### Crystals of space group C2: calculated band gap and formation energy

The table below lists the band gap and formation energy of 10 crystals of space group C2, as calculated with PBE in Quantum ESPRESSO 7.5. It should be kept in mind that the mean atomic mass follows from the composition and was not calculated.

```
crystal        band gap (eV)  mean atomic mass (u)  formation energy (eV/atom)
CdHg5Se6                 0.8                132.43                     -0.2426
LaYNb2O8                 3.8                 45.13                     -3.1436
K2Hg3Ge2S8               1.5                 72.11                     -0.5455
LaLuNb2O8                3.7                 52.31                     -3.1393
ZrWS4                    0.0                 67.22                     -0.6673
TiMoN                    0.0                 52.61                     -0.8377
LiAlSiGeO6               4.1                 23.06                     -2.4111
Zr3Hf3Ge2O16             4.2                 50.43                     -2.9750
MgSc4HfIn2O12            2.7                 40.21                     -2.7997
HfTiSi3Ge                0.0                 63.87                     -0.4664
```

A mean band gap of 3.7 eV is obtained for the 5 crystals that contain oxygen, against 0.5 eV for all others. As a rule, though not without exceptions, the crystals with the larger band gap are those with the lower formation energy. This does not hold for CdHg5Se6 and ZrWS4. The band gap is 0.8 eV for CdHg5Se6 and 0.0 eV for ZrWS4, whereas the formation energy is -0.2426 eV/atom for CdHg5Se6 and -0.6673 eV/atom for ZrWS4, so that the formation energy of CdHg5Se6 is higher. The calculations say nothing about whether these crystals can be made, and some of them have so far existed only on paper.